### Maximum atomic spin moment, density and volume per atom: results for crystals of three elements

The table below lists maximum atomic spin moment, density and volume per atom for 6 crystals of three elements, calculated with HSE06 in the unnamed code.

| crystal | structure | max. spin moment of an atom (μB) | density (g/cm³) | volume per atom (Å³) |
|---|---|---|---|---|
| Er3InN | Pm-3m | 3.01 | 9.7 | 21.48 |
| ErWO4 | Cmmm | 2.96 | 8.9 | 12.85 |
| SrRuO3 | I4/mcm | 1.13 | 6.6 | 11.95 |
| Ti3CrN4 | Pm-3m | 2.29 | 5.7 | 9.20 |
| TiCrN2 | P4/mmm | 2.36 | 5.8 | 9.11 |
| TiCr3N4 | Pm-3m | 2.47 | 5.9 | 9.08 |

Maximum atomic spin moment and density tend to rise together: where maximum atomic spin moment is larger, density is usually higher. Compare TiCrN2 and SrRuO3: TiCrN2 has the larger maximum atomic spin moment (2.36 μB, 1.13 μB), yet its density of 5.8 g/cm³ is lower than that of SrRuO3, 6.6 g/cm³. Maximum atomic spin moment is largest for Er3InN (3.01 μB) and smallest for SrRuO3 (1.13 μB).